This table gives calculated values of the substitution energy, gap between filled and empty levels and distance to the site's neighbours for 7 phosphorus-doped crystals that contain nitrogen. All calculations were carried out with PBEsol in the unnamed plane-wave code.

```
crystal,crystal structure,defect,substitution energy (eV),gap between filled and empty levels (eV),mean distance to neighbours (Å)
InAlN2,Cm,"P-doped, cell of 32 atoms",2.099,0.111,2.32
AlN,zinc blende,"P-doped, cell of 54 atoms",4.354,2.130,2.18
Zn3N2,Ia-3,"P-doped, cell of 40 atoms",0.021,0.000,2.36
InN,zinc blende,"P-doped, cell of 32 atoms",0.478,0.000,2.44
Mg3BN3,P6_3/mmc,"P-doped, cell of 56 atoms",2.501,0.559,2.32
AlGa3In2N6,P3m1,"P-doped, cell of 48 atoms",1.803,0.420,2.21
AlGa7N8,Cm,"P-doped, cell of 48 atoms",2.295,1.881,2.21
```

For the 3 crystals that contain indium, the mean gap between filled and empty levels comes to 0.177 eV. For all other crystals it is 1.143 eV. Crystals with a larger gap between filled and empty levels tend to have a higher substitution energy as well, although the trend is not perfect. Compare P-doped AlGa3In2N6 with P-doped InAlN2: P-doped AlGa3In2N6 has the larger gap between filled and empty levels (0.420 eV against 0.111 eV) but the lower substitution energy (1.803 eV against 2.099 eV). Each defect is neutral, and its energy is calculated with the pure elements as the source or sink of atoms.